# Computed values of minimum direct gap and ionisation energy across sheets that contain lead

Calculations with r2SCAN+rVV10 in VASP were carried out for 9 sheets that contain lead. The table gives the resulting minimum direct gap and ionisation energy.

| crystal | form | minimum direct gap (eV) | ionisation energy (eV) |
|---|---|---|---|
| PbI2 | single layer | 3.29 | 6.6 |
| PbBr2 | 2 layers | 3.21 | 7.2 |
| PbIF | single layer | 3.13 | 6.9 |
| SnPbO2 | single layer | 3.07 | 4.9 |
| PbBi2Te4 | single layer | 1.52 | 5.6 |
| PbPTe3 | 2 layers | 1.36 | 5.3 |
| PbSe | 3 layers | 1.32 | 4.6 |
| Pb2TeSe | single layer | 1.21 | 4.5 |
| PbSb2Te4 | 2 layers | 0.62 | 4.9 |

As a rule, the crystals whose minimum direct gap is larger are also those whose ionisation energy is higher. The tendency is not without exceptions. One departure from the trend concerns SnPbO2 and PbPTe3. With a minimum direct gap of 3.07 eV, SnPbO2 lies above PbPTe3 at 1.36 eV, but its ionisation energy, 4.9 eV, is lower than that of PbPTe3, 5.3 eV.

No crystal in the table exceeds the minimum direct gap of PbI2, which is 3.29 eV, and none falls below that of PbSb2Te4, which is 0.62 eV. The mean minimum direct gap is 1.18 eV for the 4 crystals that contain tellurium and 2.80 eV for all other crystals in the table. PbIF and SnPbO2 have nearly the same minimum direct gap (3.13 eV and 3.07 eV), yet their ionisation energies differ clearly, at 6.9 eV and 4.9 eV.